Below are 7 crystals of space group P2_12_12_1. Their band gaps come from calculations with HSE06@PBE, run in GPAW 26.7.0. The crystal structures were relaxed beforehand with PBE, a different method from the one used for these values. The mean atomic mass is not a calculated result. It follows directly from the formula of each crystal.

```
crystal,mean atomic mass (u),band gap (eV)
AlH3O3,11,7.5
Rb2Se5,81,1.8
AlH3Se3,38,2.4
K2Se5,68,1.8
TeO2,53,4.1
Cs2Se5,94,1.9
AlH3S3,18,3.8
```

In AlH3O3 7.5 eV, AlH3S3 3.8 eV, AlH3Se3 2.4 eV, a single element is swapped for the next member of its group. With each swap the band gap goes down. Compare the columns for mean atomic mass and band gap. Where the mean atomic mass is higher, the band gap is mostly smaller. Not every pair fits. Compare Cs2Se5 (mean atomic mass 94 u, band gap 1.9 eV) with K2Se5 (mean atomic mass 68 u, band gap 1.8 eV). The mean atomic mass is higher for Cs2Se5, and yet the band gap is larger. The 4 crystals that contain selenium have a mean band gap of 2.0 eV. For the rest, the mean is 5.1 eV.